Results for crystals of space group I4mm: basal-plane Drude plasma energy, product of resistivity and mean free path, transverse speed of sound and elastic constant C44

For 10 crystals of space group I4mm, the basal-plane Drude plasma energy, product of resistivity and mean free path, transverse speed of sound and elastic constant C44 were calculated with PBEsol, using the unnamed code. The values are collected below.

| crystal | basal-plane Drude plasma energy (eV) | resistivity × mean free path (×10⁻¹⁶ Ω m²) | transverse speed of sound (km/s) | C44 (GPa) |
|---|---|---|---|---|
| ScIrSi3 | 4.026 | 19.39 | 2.514 | 41 |
| BaGa3Pt | 5.478 | 13.10 | 1.916 | 37 |
| BaGa3Cu | 5.777 | 12.87 | 2.270 | 46 |
| TiAlCu | 3.578 | 12.44 | 3.538 | 112 |
| HfTi2C2N | 4.916 | 12.41 | 4.937 | 189 |
| LaGa3Rh | 5.318 | 11.53 | 1.992 | 34 |
| AlNiPt | 5.615 | 9.68 | 2.476 | 116 |
| Ti2VCN2 | 6.395 | 7.99 | 6.051 | 181 |
| ZrHfTiN3 | 8.006 | 7.98 | 4.298 | 130 |
| TiTaNbN3 | 9.758 | 5.13 | 4.168 | 110 |

The elastic constant C44 ranges from 34 GPa for LaGa3Rh up to 189 GPa for HfTi2C2N. Sorting by elastic constant C44 roughly sorts by transverse speed of sound as well, in the same direction. This does not hold for AlNiPt against TiTaNbN3. With 116 GPa its elastic constant C44 is higher than the 110 GPa of TiTaNbN3, but its transverse speed of sound is lower: 2.476 km/s compared with 4.168 km/s. The 5 crystals that contain titanium have a mean elastic constant C44 of 144 GPa, the others one of 55 GPa.